# Computed minimum direct gap and ionisation energy for films with (100) faces

Each of the 9 films with (100) faces in the table was calculated with r2SCAN+rVV10 using the unnamed plane-wave code, and the columns give their minimum direct gap and ionisation energy.

```json
[
  {"crystal": "TiGeO4(100)", "crystal structure": "Cmmm", "film": "12.8 Å", "minimum direct gap (eV)": 1.990, "ionisation energy (eV)": 7.9},
  {"crystal": "GaAg2BS4(100)", "crystal structure": "I-4", "film": "8.2 Å", "minimum direct gap (eV)": 2.014, "ionisation energy (eV)": 6.0},
  {"crystal": "Ca4P2O(100)", "crystal structure": "I4/mmm", "film": "11.3 Å", "minimum direct gap (eV)": 0.342, "ionisation energy (eV)": 3.0},
  {"crystal": "InTlS2(100)", "crystal structure": "I4/mcm", "film": "7.7 Å", "minimum direct gap (eV)": 1.695, "ionisation energy (eV)": 6.3},
  {"crystal": "Bi2SO2(100)", "crystal structure": "Pnnm", "film": "5.7 Å", "minimum direct gap (eV)": 1.725, "ionisation energy (eV)": 5.4},
  {"crystal": "ThHfSi2O8(100)", "crystal structure": "I-4m2", "film": "10.3 Å", "minimum direct gap (eV)": 4.869, "ionisation energy (eV)": 7.3},
  {"crystal": "InHO2(100)", "crystal structure": "Pmn2_1", "film": "13.3 Å", "minimum direct gap (eV)": 2.271, "ionisation energy (eV)": 6.7},
  {"crystal": "Ca2PtO4(100)", "crystal structure": "Pbam", "film": "8.6 Å", "minimum direct gap (eV)": 0.634, "ionisation energy (eV)": 4.4},
  {"crystal": "Cu2GeSe2S(100)", "crystal structure": "Cmc2_1", "film": "11.5 Å", "minimum direct gap (eV)": 0.721, "ionisation energy (eV)": 4.9}
]
```

Of the crystals listed, ThHfSi2O8(100) has the largest minimum direct gap, 4.869 eV, and Ca4P2O(100) the smallest, 0.342 eV. If the crystals are compared in pairs, the one with the larger minimum direct gap mostly has the higher ionisation energy too. An exception is found in InHO2(100) and TiGeO4(100), where the crystal with the larger minimum direct gap, InHO2(100) (2.271 eV against 1.990 eV), has the lower ionisation energy, 6.7 eV against 7.9 eV.